Below you'll find band gaps for 10 crystals that contain tin. These are calculated values. I used VASP with revTPSS. The structures were relaxed with PBE before these calculations. The mean atomic mass follows from the formula alone. The calculations don't give it.

| crystal | structure | band gap (eV) | mean atomic mass (u) |
|---|---|---|---|
| Cu3Au2PdSn2 | Pm | 0.000 | 116 |
| Mg2SiSnN4 | C2 | 2.047 | 31 |
| NiAuSn2 | P-3m1 | 0.000 | 123 |
| Sr2ZrSnO6 | Pmm2 | 2.522 | 48 |
| Zr3Mn3Sn2 | P-6m2 | 0.000 | 84 |
| Mo6SnAs | Pm-3 | 0.000 | 96 |
| GeSnSe2 | R-3m | 0.000 | 87 |
| BaTi2SnO6 | P4mm | 1.242 | 45 |
| Sr2TiSnO6 | Pmm2 | 2.473 | 44 |
| Sr2TiSnO6 | I4/m | 3.003 | 44 |

The 3 crystals that contain strontium have a mean band gap of 2.666 eV. The others average 0.470 eV. If you sort by mean atomic mass, the band gap mostly drops as you go. A higher mean atomic mass tends to mean a smaller band gap. The trend breaks for Sr2ZrSnO6 and Mg2SiSnN4. Their mean atomic masses are 48 u and 31 u, their band gaps 2.522 eV and 2.047 eV. So Sr2ZrSnO6 has the higher mean atomic mass but a larger band gap.